**Crystals of space group Cm that contain antimony: Young's modulus and Debye temperature**

I run PBEsol calculations in the unnamed plane-wave code for 12 crystals of space group Cm that contain antimony, and the table shows the resulting Young's modulus and Debye temperature. The mean atomic mass is not a calculated result. It follows from the formula alone.

```
crystal	mean atomic mass (u)	Young's modulus (GPa)	elastic Debye temperature (K)
B3SbAsP	43.35	277	656
NbIn2SbO8	47.69	99	352
Al5InSbAs4P	58.51	90	338
Na4Mg4SbP3	33.66	39	302
Al2GaInSbAs3	73.13	84	296
Al2Ga2Sb3As	79.20	81	284
AlGa3GeSb2Te	84.99	75	265
Ga3In3Sb2As4	91.40	72	249
Al2Ga3InSb6	92.38	70	248
AlGaInSb3	96.13	68	239
AlGaIn2Sb3As	95.82	66	236
Ga3In3Sb5As	103.11	64	224
```

The Young's modulus is highest for B3SbAsP, at 277 GPa, and lowest for Na4Mg4SbP3, at 39 GPa. The Debye temperature and the Young's modulus mostly go together. A higher Debye temperature usually comes with a higher Young's modulus.

Compare Na4Mg4SbP3 with Ga3In3Sb2As4. The Debye temperature is 302 K for Na4Mg4SbP3 and 249 K for Ga3In3Sb2As4. The Young's modulus is 39 GPa and 72 GPa. So Na4Mg4SbP3 has the higher Debye temperature and yet the lower Young's modulus. Averaged over the crystals that contain phosphorus, 3 in all, the Young's modulus is 135 GPa. For the rest it is 75 GPa.

These calculations do not show whether all of these crystals can be made, and some of them exist only on paper.